For 10 crystals that contain nitrogen, the band gaps given below were calculated with MS2 using GPAW. The crystal structures were relaxed beforehand with PBE. Unlike the other quantities, the mean atomic mass is taken from the formula rather than calculated.

```
crystal      structure  mean atomic mass (u)  band gap (eV)
HgSnAsN           P3m1                 102.1          0.000
TaNbN2          P4/mmm                  75.5          0.000
TaN          rock salt                  97.5          0.000
B6As2PN3          P31m                  24.0          0.488
YSc2InN4          Cmmm                  43.7          1.098
Al2GaB3P3N3       P31m                  24.3          1.424
YAlN2              R3m                  36.0          1.932
LaCuNCl            R3m                  63.0          2.247
AlGa2BN4            Cm                  29.2          2.840
BN            wurtzite                  12.4          5.731
```

Crystals that contain boron, 4 in number, average a band gap of 2.621 eV, the others 0.879 eV. Crystals with a higher mean atomic mass generally have a smaller band gap. Although the mean atomic mass of LaCuNCl is higher than that of B6As2PN3 (63.0 u against 24.0 u), its band gap is larger (2.247 eV against 0.488 eV).